I've put the change in volume per atom and distance to the site's neighbours of 16 point defects in crystals that contain zirconium into the table below. The figures come from MACE-MPA-0 calculations run in MACE 0.3.16.

\begin{tabular}{lrrrr}
\hline
crystal & crystal structure & defect & change in volume (\%) & mean distance to neighbours (Å) \\
\hline
Zr2N2O & Immm & 25\% V, +3\% biaxial strain in the (100) plane & -6.033 & 2.02 \\
ZrB2 & P6/mmm & Ta-doped, cell of 24 atoms & -1.530 & 2.52 \\
ZrV2 & cubic Laves & 25\% Hf & -0.590 & 3.07 \\
Ba3Zr2HfO9 & P-3m1 & In-doped, cell of 30 atoms & -0.571 & 2.99 \\
ZrO2 & P4\_2/nmc & Hf-doped, cell of 24 atoms & -0.448 & 2.06 \\
ZrTa6C7 & R-3m & 5.56\% Mo & -0.203 & 2.24 \\
ZrS & Pmmn & 6.25\% Hf, +1\% biaxial strain in the (100) plane & -0.162 & 2.67 \\
Zr2Hf2CN3 & R3m & 8.33\% O & 0.092 & 2.35 \\
ZrCoBi & half-Heusler & 25\% Fe & 0.131 & 2.66 \\
Ba2ZrPbO6 & I4/m & 8.33\% N & 0.592 & 2.13 \\
ZrHfSi2O8 & I-4m2 & 12.5\% Al & 0.775 & 1.75 \\
Ca2ZrHfS6 & R3 & Se-doped, cell of 30 atoms & 0.859 & 2.84 \\
ZrHfO4 & P-4m2 & 12.5\% Y & 1.515 & 2.26 \\
Li8ZrO6 & R-3 & 16.7\% N & 3.589 & 2.14 \\
ZrHfGe2O8 & I-4 & Cl-doped, cell of 24 atoms & 4.391 & 2.29 \\
ZrNbCN & R3m & 25\% S & 5.732 & 2.46 \\
\hline
\end{tabular}

ZrV2 with 25% Hf has the largest distance to the site's neighbours in the table, at 3.07 Å, and ZrHfSi2O8 with 12.5% Al the smallest, at 1.75 Å. I can't see any clear relation between change in volume per atom and distance to the site's neighbours in this table. Averaged over the 8 crystals that contain oxygen, the distance to the site's neighbours is 2.21 Å. For the others it is 2.60 Å.